**Computed defect formation energy and gap between filled and empty levels for point defects in crystals that contain tungsten**

So we have 7 point defects in crystals that contain tungsten. For each, the table shows the defect formation energy and gap between filled and empty levels, calculated with PBE. The code was VASP.

```
crystal   crystal structure                                            defect  defect formation energy (eV)  gap between filled and empty levels (eV)
W2MoSi6                C222                Mo-on-W antisite, cell of 36 atoms                         -0.59                                       0.0
WMoO6                  P4mm         O vacancy (next to 1 W), cell of 31 atoms                          3.16                                       0.0
Li2TiWO6                 R3                       W vacancy, cell of 39 atoms                         12.29                                       0.4
WMoS4                     –         S-on-Mo antisite, sheet, cell of 36 atoms                          6.21                                       0.4
TiWBi2O8                 C2         O vacancy (site 3 of 4), cell of 23 atoms                          4.23                                       0.9
WSe2                      –               Se vacancy, sheet, cell of 35 atoms                          2.66                                       1.2
WSeS                      –  S vacancy (site 2 of 3), sheet, cell of 26 atoms                          2.89                                       1.2
```

The defect formation energy runs from -0.59 eV for the Mo-on-W antisite in W2MoSi6 up to 12.29 eV for the W vacancy in Li2TiWO6. Sort by the gap between filled and empty levels and look at the defect formation energy. It jumps around. No clear relation. Average the defect formation energy over the 3 crystals that contain oxygen. You get 6.56 eV. Over the rest, 2.79 eV.

The defects are neutral. Their energies are for atoms exchanged with the pure elements.